# Density, formation energy, mean nearest-neighbour distance and lattice parameter c across crystals of space group P-42m that contain nitrogen

For 9 crystals of space group P-42m that contain nitrogen we have calculated the density, formation energy, mean nearest-neighbour distance and lattice parameter c with PET-OMAD-S+D3(BJ), and the runs were done in UPET. The results are tabulated below.

| crystal | density (g/cm³) | formation energy (eV/atom) | mean nearest-neighbour distance (Å) | c (Å) |
|---|---|---|---|---|
| GaInB2N4 | 6.03 | −0.406 | 1.735 | 4.4174 |
| Y2GaInN4 | 5.72 | −0.911 | 2.071 | 4.8358 |
| Al2GaInN4 | 5.25 | −0.910 | 1.934 | 4.5253 |
| Sc2GaInN4 | 5.09 | −1.037 | 2.017 | 4.7215 |
| YAl2GaN4 | 4.58 | −1.190 | 1.958 | 4.6457 |
| ScAl2InN4 | 4.56 | −1.168 | 1.956 | 4.6999 |
| ScAl2GaN4 | 4.10 | −1.320 | 1.925 | 4.5290 |
| YScAl2N4 | 3.96 | −1.472 | 1.982 | 4.6108 |
| ScAl2BN4 | 3.48 | −1.229 | 1.760 | 4.2137 |

Of the crystals listed, Y2GaInN4 has the largest lattice parameter c, at 4.8358 Å, whilst ScAl2BN4 has the smallest, at 4.2137 Å. Taken across the table, the crystals with the larger mean nearest-neighbour distance mostly show the larger lattice parameter c too. It does not hold for YScAl2N4 against ScAl2InN4: mean nearest-neighbour distance 1.982 Å against 1.956 Å, but lattice parameter c 4.6108 Å against 4.6999 Å, so the lattice parameter c of YScAl2N4 is smaller. Taking only the 3 crystals that contain yttrium gives a mean lattice parameter c of 4.6974 Å. The rest of the table gives 4.5178 Å.